### Calculated minimum direct gap, electron affinity and ionisation energy of films with (010) faces

The table covers 10 films with (010) faces. Each row gives minimum direct gap, electron affinity and ionisation energy as calculated with PBE, using CP2K. These values use structures that I first relax with PBEsol.

\begin{tabular}{lrrrrr}
\hline
crystal & crystal structure & film & minimum direct gap (eV) & electron affinity (eV) & ionisation energy (eV) \\
\hline
ZnSb(010) & Pbca & 11.5 Å & 0.73 & 3.96 & 4.3 \\
ScIn2Cu3O6(010) & C2/m & 9.8 Å & 0.62 & 3.73 & 4.3 \\
Ge2SnC3(010) & Imm2 & 5.0 Å, H-capped & 2.69 & 1.77 & 4.4 \\
Si3Sn(010) & Fmm2 & 9.6 Å, H-capped & 1.02 & 3.72 & 4.5 \\
Si6Ge3C(010) & Cm & 7.5 Å & 0.29 & 4.46 & 4.6 \\
Ge4Sn2Te3Se3(010) & Cm & 6.3 Å & 0.79 & 4.14 & 4.6 \\
NaBiS2(010) & Fdd2 & 5.8 Å & 1.00 & 4.05 & 5.1 \\
Mg3Cd2O5(010) & Immm & 4.4 Å & 1.73 & 3.41 & 5.1 \\
MgZnCdO3(010) & Cm & 6.6 Å & 1.53 & 4.20 & 5.7 \\
LuTaO4(010) & P2/c & 5.4 Å & 4.70 & 3.09 & 7.8 \\
\hline
\end{tabular}

The minimum direct gap and the electron affinity mostly run against each other. A larger minimum direct gap usually comes with a smaller electron affinity. MgZnCdO3(010) and ScIn2Cu3O6(010) go against this: MgZnCdO3(010) has the larger minimum direct gap (1.53 eV against 0.62 eV), yet its electron affinity is larger, 4.20 eV against 3.73 eV. Of all the crystals here, Si6Ge3C(010) comes out with the largest electron affinity (4.46 eV), while Ge2SnC3(010) has the smallest (1.77 eV).